# Calculated minimum optical phonon frequency, maximum zone-centre phonon frequency without LO shift and mean nearest-neighbour distance of crystals of space group P4/mmm

We report the minimum optical phonon frequency, maximum zone-centre phonon frequency without LO shift and mean nearest-neighbour distance of 15 crystals of space group P4/mmm, calculated at the PET-MAD-S 1.6 level with UPET.

| crystal | min. optical phonon at Γ (cm⁻¹) | max. phonon at Γ, no LO shift (cm⁻¹) | mean nearest-neighbour distance (Å) |
|---|---|---|---|
| ZnPd | 178 | 199.5 | 2.633 |
| Li5CuSO2 | 152 | 652.5 | 1.968 |
| Hg2Pt | 52 | 162.2 | 2.800 |
| Tl2IBr | 16 | 89.7 | 3.554 |
| ZrHfN2 | 147 | 493.5 | 2.282 |
| TiNbCN | 184 | 540.9 | 2.185 |
| TaRuCN | -140 | 431.6 | 2.166 |
| Sc2PBr | 25 | 198.1 | 2.894 |
| Sc3AlN4 | -80 | 756.6 | 2.112 |
| IrW | 124 | 152.3 | 2.755 |
| LiInO | 146 | 364.2 | 2.149 |
| LaPt2Sn | -56 | 145.4 | 3.040 |
| Ta2NbRu3 | 53 | 176.7 | 2.702 |
| TaNbC2 | 29 | 515.1 | 2.238 |
| GaTlAs2 | -29 | 271.3 | 2.762 |

Crystals with a higher maximum zone-centre phonon frequency without LO shift tend to have a smaller mean nearest-neighbour distance. This does not hold for Sc2PBr and IrW: Sc2PBr has the higher maximum zone-centre phonon frequency without LO shift (198.1 cm⁻¹ against 152.3 cm⁻¹), but its mean nearest-neighbour distance is larger (2.894 Å against 2.755 Å). The 4 crystals that contain nitrogen have a mean maximum zone-centre phonon frequency without LO shift of 555.6 cm⁻¹, the others 266.1 cm⁻¹. We find the lowest maximum zone-centre phonon frequency without LO shift for Tl2IBr, 89.7 cm⁻¹, and the highest for Sc3AlN4, 756.6 cm⁻¹.

Any negative frequency in this table represents an imaginary phonon mode. Such modes indicate that the structure is unstable in its present form.